# Work function and density of states near the Fermi level for a set of films with (0001) faces

We report the work function and density of states near the Fermi level of 10 films with (0001) faces, calculated at the LDA level with PySCF 2.15.1. All structures had previously been relaxed at the PBEsol level.

| crystal | crystal structure | film | work function (eV) | DOS within 0.2 eV of the Fermi level (states/eV per atom) |
|---|---|---|---|---|
| Pd(0001) | hcp | 13.7 Å | 5.76 | 2.291 |
| Fe3Ru2(0001) | – | 10 Å, Ru at the surface | 5.73 | 1.174 |
| Rh(0001) | – | 11 Å, Rh at the surface | 5.68 | 1.649 |
| Pd2Rh3(0001) | – | 11 Å, Pd at the surface | 5.33 | 1.933 |
| Mo3Sn(0001) | – | 9 Å, Sn at the surface | 5.08 | 0.476 |
| Sb3As(0001) | – | 15 Å, As at the surface | 4.98 | 0.155 |
| Ti(0001) | hcp | 11.5 Å | 4.51 | 1.431 |
| Sb(0001) | R-3m | 14.7 Å | 4.50 | 0.119 |
| AlGaInAu2(0001) | – | 13 Å, Al at the surface | 4.25 | 0.367 |
| Li5In4(0001) | – | 9 Å, Li at the surface | 3.04 | 0.276 |

A larger work function mostly goes with a higher density of states near the Fermi level, though not in every case. This does not hold for Fe3Ru2(0001) and Pd2Rh3(0001): Fe3Ru2(0001) has the larger work function (5.73 eV against 5.33 eV), but its density of states near the Fermi level is lower (1.174 states/eV per atom against 1.933 states/eV per atom). Likewise, Mo3Sn(0001) shows a larger work function than Ti(0001) (5.08 eV versus 4.51 eV), while its density of states near the Fermi level (0.476 states/eV per atom) is lower than that of Ti(0001) (1.431 states/eV per atom). Across the set, density of states near the Fermi level spans 0.119 states/eV per atom (Sb(0001)) to 2.291 states/eV per atom (Pd(0001)).